For 20 aluminium-doped crystals that contain germanium, the change in volume per atom, substitution energy and distance to the site's neighbours were calculated with PET-OMat-S using UPET, and the results are collected in the table below.

```
crystal,crystal structure,defect,change in volume (%),substitution energy (eV),mean distance to neighbours (Å)
Si2Ge,Cm,"Al-doped, cell of 24 atoms",0.7,0.529,2.43
TiPdGe,P-62m,"Al-doped, cell of 27 atoms",0.2,0.482,2.67
Si2GeN4,Pm,"Al-doped, cell of 42 atoms",1.0,0.438,1.86
Si3GeO8,P2/m,"Al-doped, cell of 48 atoms",1.2,0.400,1.89
Si14GePb,P-42m,"Al-doped, cell of 32 atoms",0.9,0.342,2.45
SiGe3O8,P2/m,"Al-doped, cell of 48 atoms",1.0,0.325,1.91
Ge,P6_3/mmc,"Al-doped, cell of 36 atoms",0.0,0.234,2.49
SiGe7,Amm2,"Al-doped, cell of 32 atoms",0.1,0.199,2.49
Si5GeSn2,R3m,"Al-doped, cell of 32 atoms",0.8,0.080,2.48
Si2Ge3Sn,C222,"Al-doped, cell of 24 atoms",0.8,-0.049,2.49
Si3Ge3Sn2,Cm,"Al-doped, cell of 32 atoms",0.6,-0.156,2.52
Si8GeSn,R3m,"Al-doped, cell of 40 atoms",-1.0,-0.264,2.42
WSiGe,P4/mmm,"Al-doped, cell of 24 atoms",-0.2,-0.514,2.69
Zn2AuPtGe2,R3m,"Al-doped, cell of 24 atoms",-0.5,-0.693,2.84
Pd2SiGe,Pmc2_1,"Al-doped, cell of 32 atoms",0.1,-0.704,2.69
SiGe5N8,R-3m,"Al-doped, cell of 28 atoms",0.3,-1.368,1.92
Ge2SiN4,Imma,"Al-doped, cell of 28 atoms",-0.2,-1.740,1.98
GeSnO4,Cmmm,"Al-doped, cell of 24 atoms",-0.2,-1.800,1.95
ZrTiGe2O8,Immm,"Al-doped, cell of 36 atoms",-0.1,-2.018,1.96
SiGe3Sn2N8,Pm,"Al-doped, cell of 28 atoms",-2.3,-2.882,1.86
```

Of the crystals in the table, Al-doped Si2Ge has the highest substitution energy (0.529 eV) and Al-doped SiGe3Sn2N8 the lowest (-2.882 eV). In most cases, a larger change in volume per atom is accompanied by a higher substitution energy. The tendency does not hold for Al-doped ZrTiGe2O8 and Al-doped Si8GeSn. The change in volume per atom is -0.1 % for Al-doped ZrTiGe2O8 and -1.0 % for Al-doped Si8GeSn, but the substitution energy of Al-doped ZrTiGe2O8, -2.018 eV, is lower than the -0.264 eV of Al-doped Si8GeSn. The mean substitution energy is -1.388 eV for the 4 crystals that contain nitrogen and -0.225 eV for those that do not.

Only neutral defects are treated, with energies defined relative to the pure elements as the source and sink of atoms.